Below are 11 films that contain silicon with their density of states near the Fermi level and work function, each calculated with PBE using SIESTA.

```
crystal           crystal structure                     film  DOS within 0.2 eV of the Fermi level (states/eV per atom)  work function (eV)
NiRuSi4(101)                 P4/mmm                    6.4 Å                                                       0.40               4.957
TiPtSi2(010)                 Pmc2_1                    4.7 Å                                                       0.75               4.650
Ni2Si(110)             antifluorite                   16.9 Å                                                       0.58               4.639
Ni2Pd2Si3Ge(010)                  –  11 Å, Ge at the surface                                                       0.47               4.538
NiSi2(111)                        –  13 Å, Si at the surface                                                       0.33               4.462
ZrHfCo4Si4(010)                C2/m                    3.7 Å                                                       0.91               4.399
V2Ni5Mo3Si5(110)                  –   10 Å, V at the surface                                                       1.36               4.237
Ni2SiGe(010)                      –  12 Å, Ge at the surface                                                       0.51               4.085
VSi2(0001)                   P6_422                    8.5 Å                                                       0.99               4.012
TiSiGe(001)                    C2/c                    4.4 Å                                                       0.71               3.626
HfSi(100)                         –  14 Å, Hf at the surface                                                       0.44               2.333
```

At 4.957 eV, the work function of NiRuSi4(101) is the largest in the table. The smallest work function belongs to HfSi(100), with 2.333 eV. The table reveals no clear link between the density of states near the Fermi level and the work function. The 6 crystals that contain nickel have a mean work function of 4.486 eV, the others a mean of 3.804 eV.